For 13 films that contain yttrium, the electron affinity, ionisation energy and band gap were calculated with PBEsol, using GPAW, and are collected in the following table.

```
crystal          crystal structure                    film  electron affinity (eV)  ionisation energy (eV)  band gap (eV)
YAgTe2(100)                P-42_1m                   6.9 Å                   4.057                   5.384          1.327
YIn2N3(010)                   Immm                   9.6 Å                   3.643                   4.105          0.462
YInTeSe(11-20)                 R3m                   8.4 Å                   3.337                   4.156          0.819
YSc2In2N5(010)                Immm                   7.0 Å                   3.217                   3.998          0.781
Y2Sc2InN5(010)                Immm                   7.0 Å                   3.054                   3.716          0.663
Y4TeSeC2(11-20)                  –  7 Å, Te at the surface                   2.998                   3.662          0.664
YCuSO(11-20)                   R3m                   9.5 Å                   2.549                   4.164          1.615
Y2ScAlO6(11-20)                R-3                   5.5 Å                   2.384                   6.099          3.715
LuYO3(11-20)              P6_3/mmc                   3.6 Å                   2.092                   5.190          3.098
Y2TeO2(100)                 I4/mmm                   7.8 Å                   2.044                   2.930          0.886
LaLuY2O6(010)                    –  8 Å, Lu at the surface                   1.978                   4.616          2.638
YCuO2(11-20)                  R-3m                   5.3 Å                   1.851                   3.501          1.649
BaLaYHfO6(001)                   –   9 Å, Y at the surface                   1.503                   4.830          3.327
```

Of all crystals listed, YAgTe2(100) has the largest electron affinity, at 4.057 eV, and BaLaYHfO6(001) the smallest, at 1.503 eV. A tendency can be seen for the electron affinity to be smaller where the band gap is larger. This does not hold for YAgTe2(100) and Y2Sc2InN5(010). The band gap of YAgTe2(100) is larger (1.327 eV against 0.663 eV), but its electron affinity is larger, at 4.057 eV against 3.054 eV. The 7 crystals that contain oxygen have a mean electron affinity of 2.057 eV, and the others one of 3.384 eV.